## Calculated minimum direct gap and ionisation energy for sheets that contain bromine

For 12 sheets that contain bromine, the minimum direct gap and ionisation energy were calculated with HSE06 using VASP 6.6.1, and the results are collected in the table below. Structural relaxation was carried out separately, with PBE+D3(BJ), before the present calculations were run.

\begin{tabular}{lrrr}
\hline
crystal & form & minimum direct gap (eV) & ionisation energy (eV) \\
\hline
Nb3Br8 & 2 layers & 0.330 & 4.6 \\
MoTe4Br & single layer & 1.644 & 5.6 \\
NbSe2Br2 & single layer & 2.023 & 5.9 \\
AuBr & 3 layers & 2.611 & 6.0 \\
GaCuBr4 & 2 layers & 1.712 & 6.3 \\
LiCuBr2 & 4 layers & 3.667 & 6.7 \\
TiBrN & single layer & 1.621 & 6.9 \\
ZrBrN & single layer & 3.148 & 6.9 \\
SbBr3 & 2 layers & 3.104 & 7.2 \\
MgGeBr6 & 2 layers & 2.590 & 7.9 \\
MgBr2 & 2 layers & 5.900 & 8.2 \\
Mg2BrCl3 & single layer & 6.916 & 8.8 \\
\hline
\end{tabular}

On balance, a larger minimum direct gap goes with a higher ionisation energy in this set. LiCuBr2 and MgGeBr6 illustrate an exception: the minimum direct gap of LiCuBr2 (3.667 eV) is larger than that of MgGeBr6 (2.590 eV), but the ionisation energy of LiCuBr2 (6.7 eV) is lower than that of MgGeBr6 (7.9 eV).